# Values of density, estimated Vickers hardness and transverse speed of sound in crystals that contain silicon

The table below lists the density, estimated Vickers hardness and transverse speed of sound of 11 crystals that contain silicon, all calculated with PBEsol in the unnamed plane-wave code.

```
crystal,structure,density (g/cm³),estimated Vickers hardness (GPa),transverse speed of sound (km/s)
Si5Sn3,Pmm2,4.14,5.52,2.972
Si9Ge2Sn,P31m,3.34,8.24,4.044
SiGeSnN4,Pm,5.07,9.52,3.527
Si7Ge,Pmm2,2.75,9.12,4.688
SiC5,P-3m1,3.40,45.12,9.379
SiGe5N8,I-4,5.43,16.07,4.429
Si7SnC8,Pm,3.89,24.71,6.483
Si2Sn,Cm,3.98,6.52,3.299
SiSn,Imm2,4.55,5.24,2.762
Si9Ge2Sn,Cm,3.33,8.31,4.064
Si8SnC3,Cm,3.39,13.05,5.050
```

The estimated Vickers hardness ranges from 5.24 GPa for SiSn up to 45.12 GPa for SiC5. As a rough guide, the crystals whose transverse speed of sound is higher are mostly also the ones whose estimated Vickers hardness is higher. Compare Si9Ge2Sn (Cm) with SiGeSnN4: the transverse speed of sound is 4.064 km/s for Si9Ge2Sn (Cm) and 3.527 km/s for SiGeSnN4, so Si9Ge2Sn (Cm) has the higher transverse speed of sound. Even so, its estimated Vickers hardness of 8.31 GPa is lower than the 9.52 GPa of SiGeSnN4. Averaged over the 3 crystals that contain carbon, the estimated Vickers hardness is 27.63 GPa. For the remaining crystals the mean is 8.57 GPa.